Computed density of states near the Fermi level, elastic constant C44 and elastic constant C13 of selected crystals that contain carbon

For 16 crystals that contain carbon, the density of states near the Fermi level, elastic constant C44 and elastic constant C13 were calculated with GFN1-xTB using tblite. The results are given in the table.

| crystal | structure | DOS within 0.2 eV of the Fermi level (states/eV per atom) | C44 (GPa) | C13 (GPa) |
|---|---|---|---|---|
| Si3Ge3SnC | P3m1 | 0.15 | 27.57 | 52.3 |
| NbSi3Ge3C | R3m | 1.63 | 26.27 | 47.7 |
| Ge4PbC3 | P3m1 | 0.14 | 32.95 | 52.9 |
| Si2SnC5 | P3m1 | 0.06 | 74.71 | 115.3 |
| Si3Ge3PbC | P3m1 | 0.11 | 27.39 | 46.6 |
| Si2Ge3C | P3m1 | 0.10 | 34.05 | 57.1 |
| Ge3C | R3m | 0.12 | 38.02 | 60.3 |
| TaSi3Ge3C | P3m1 | 0.41 | 26.51 | 49.1 |
| Si4Ge2PbC3 | I-4m2 | 0.07 | 79.65 | 89.4 |
| Ge3C | P-4m2 | 0.07 | 49.98 | 66.9 |
| Ge4SnC3 | P3m1 | 0.13 | 32.44 | 68.5 |
| GeSnC8 | R3m | 0.39 | 58.66 | 162.2 |
| SiC | R-3m | 0.23 | 102.55 | 84.9 |
| NbSi3C4 | P-4m2 | 0.57 | 83.73 | 124.0 |
| Ge3C | P6_3mc | 0.12 | 36.30 | 58.3 |
| NbSi4C5 | I-4m2 | 0.46 | 94.69 | 126.3 |

Among the listed crystals, the elastic constant C13 is highest for GeSnC8 (162.2 GPa) and lowest for Si3Ge3PbC (46.6 GPa). In general, the elastic constant C44 is higher where the elastic constant C13 is higher. GeSnC8 and SiC do not follow this trend. GeSnC8 has the higher elastic constant C13 (162.2 GPa against 84.9 GPa), but its elastic constant C44 is lower (58.66 GPa against 102.55 GPa). Ge4SnC3 and Ge3C (P6_3mc) also depart from the trend. Ge4SnC3 has the higher elastic constant C13 (68.5 GPa against 58.3 GPa) but the lower elastic constant C44 (32.44 GPa against 36.30 GPa). The mean elastic constant C13 is 67.6 GPa over the 12 entries that contain germanium and 112.6 GPa over all other entries.